### Computed minimum optical phonon frequency, elastic constant C33 and density: crystals that contain titanium

Below are minimum optical phonon frequency, elastic constant C33 and density of 6 crystals that contain titanium, all computed with PBEsol using VASP.

```
crystal            min. optical phonon at Γ (cm⁻¹)  C33 (GPa)  density (g/cm³)
TiAlCu (P3m1)                                88.09     245.04              5.3
Ti4CN3 (P4/mmm)                             202.03     625.05              5.4
TiCuMo (P4/nmm)                             118.31     306.28              8.1
TiAlRu2 (P4/mmm)                            159.07     388.72              8.4
Ti2Pt2SiGe (R3m)                             90.24     295.23              9.6
Hf2TiTaN4 (I-4m2)                           122.57     682.94             12.5
```

Broadly, a crystal with a higher minimum optical phonon frequency also has a higher elastic constant C33. One case against the tendency is Ti4CN3 versus Hf2TiTaN4: minimum optical phonon frequency 202.03 cm⁻¹ against 122.57 cm⁻¹, but elastic constant C33 625.05 GPa against 682.94 GPa, so the elastic constant C33 of Ti4CN3 is lower.